Below are mean nearest-neighbour distance and surface energy of 7 films that contain silicon, all computed with MACE-MPA-0 using MACE.

```
crystal       crystal structure    film  mean nearest-neighbour distance (Å)  surface energy (J/m²)
HfSi2(001)                 Cmcm   9.1 Å                                2.525                   1.84
LaRhSi3(100)               I4mm   4.2 Å                                2.522                   1.09
PtIrSi2(010)             P2_1/m   5.3 Å                                2.379                   1.78
NiPdSi2(100)               P2_1   9.1 Å                                2.371                   1.05
NiSi2(110)             fluorite   9.5 Å                                2.315                   1.17
FeNiSi2(010)             Pmn2_1  15.9 Å                                2.280                   2.42
SiO2(010)                    Cc   8.7 Å                                1.583                   1.67
```

FeNiSi2(010) shows the highest surface energy here (2.42 J/m²), while NiPdSi2(100) shows the lowest (1.05 J/m²). In this set, the mean nearest-neighbour distance does not follow the surface energy in any clear way.